The gap between filled and empty levels and maximum atomic spin moment of 7 silver-doped crystals were calculated with PBEsol in SIESTA, and the results are collected in the following table. The calculations were done on structures relaxed beforehand with a separate method, PBE.

```json
[
  {"crystal": "MgCdSn2O6", "crystal structure": "R3", "defect": "Ag-doped, cell of 40 atoms", "gap between filled and empty levels (eV)": 0.00, "max. spin moment of an atom (μB)": 0.402},
  {"crystal": "SiO2", "crystal structure": "C2", "defect": "Ag-doped, cell of 24 atoms", "gap between filled and empty levels (eV)": 0.35, "max. spin moment of an atom (μB)": 0.370},
  {"crystal": "Si3SnO8", "crystal structure": "Immm", "defect": "Ag-doped, cell of 48 atoms", "gap between filled and empty levels (eV)": 0.09, "max. spin moment of an atom (μB)": 0.383},
  {"crystal": "ZnBeO2", "crystal structure": "I-42d", "defect": "Ag-doped, cell of 40 atoms", "gap between filled and empty levels (eV)": 0.19, "max. spin moment of an atom (μB)": 0.326},
  {"crystal": "LiCdPO4", "crystal structure": "C2", "defect": "Ag-doped, +1.6% biaxial strain in the (110) plane, cell of 35 atoms", "gap between filled and empty levels (eV)": 0.33, "max. spin moment of an atom (μB)": 0.359},
  {"crystal": "NaFeO2", "crystal structure": "C2/m", "defect": "Ag-doped, cell of 32 atoms", "gap between filled and empty levels (eV)": 0.00, "max. spin moment of an atom (μB)": 3.907},
  {"crystal": "MgMnTe2", "crystal structure": "P-4m2", "defect": "Ag-doped, cell of 32 atoms", "gap between filled and empty levels (eV)": 0.00, "max. spin moment of an atom (μB)": 4.331}
]
```

The maximum atomic spin moment and the gap between filled and empty levels tend to move in opposite directions: where the maximum atomic spin moment is larger, the gap between filled and empty levels is usually smaller. One exception is Ag-doped SiO2 compared with Ag-doped ZnBeO2. Its maximum atomic spin moment of 0.370 μB exceeds the 0.326 μB of Ag-doped ZnBeO2, while its gap between filled and empty levels of 0.35 eV is larger than the 0.19 eV of Ag-doped ZnBeO2. Of all the crystals in the table, Ag-doped MgMnTe2 has the largest maximum atomic spin moment, 4.331 μB, and Ag-doped ZnBeO2 the smallest, 0.326 μB.